**Defect formation energy and gap between filled and empty levels of point defects in crystals that contain selenium**

Using GPAW at the PBEsol level, we obtain the defect formation energy and gap between filled and empty levels for 13 point defects in crystals that contain selenium. The table below summarizes them.

```
crystal      crystal structure                                                                      defect  defect formation energy (eV)  gap between filled and empty levels (eV)
Ga2CdSe4                   I-4  Ga-on-Cd antisite, +3% biaxial strain in the (001) plane, cell of 35 atoms                           0.9                                     0.000
WSeS                         –                                          W vacancy, sheet, cell of 35 atoms                           6.2                                     0.138
Sb4Te5Se                     –                 Sb vacancy (next to 2 Se and 4 Te), sheet, cell of 19 atoms                           1.5                                     0.000
MgZn4SeS4                  R3m                                  Zn vacancy (site 1 of 4), cell of 29 atoms                           3.4                                     0.000
Cd4TeSe3                 P-43m                                                Se vacancy, cell of 31 atoms                           2.6                                     1.038
LaLuSc2Se6                P3m1                           La-on-Sc antisite (site 2 of 2), cell of 30 atoms                          -1.1                                     0.807
ZnSe               zinc blende                                           Zn interstitial, cell of 33 atoms                           4.1                                     0.050
BiSbTe2Se                   P1                 Sb-on-Bi antisite (next to 4 Se and 2 Te), cell of 30 atoms                           0.3                                     0.094
MgAl2Se2S2              I4_1md                                           Se interstitial, cell of 29 atoms                           1.9                                     0.964
Sb3AsSe3                   R3m                                         Sb-on-Se antisite, cell of 28 atoms                           1.0                                     0.000
Mn2SeS                    R-3m                                            S interstitial, cell of 29 atoms                           1.2                                     0.287
Zn4CdSe4S                  R3m                                  Zn vacancy (site 2 of 4), cell of 29 atoms                           3.2                                     0.000
Bi3SbTe3Se3                  –                 Te vacancy (next to 4 Bi and 2 Sb), sheet, cell of 19 atoms                           1.8                                     0.000
```

We find no clear connection between the gap between filled and empty levels and the defect formation energy of these crystals.

The defects are neutral, and their energies refer to atoms exchanged with the pure elements.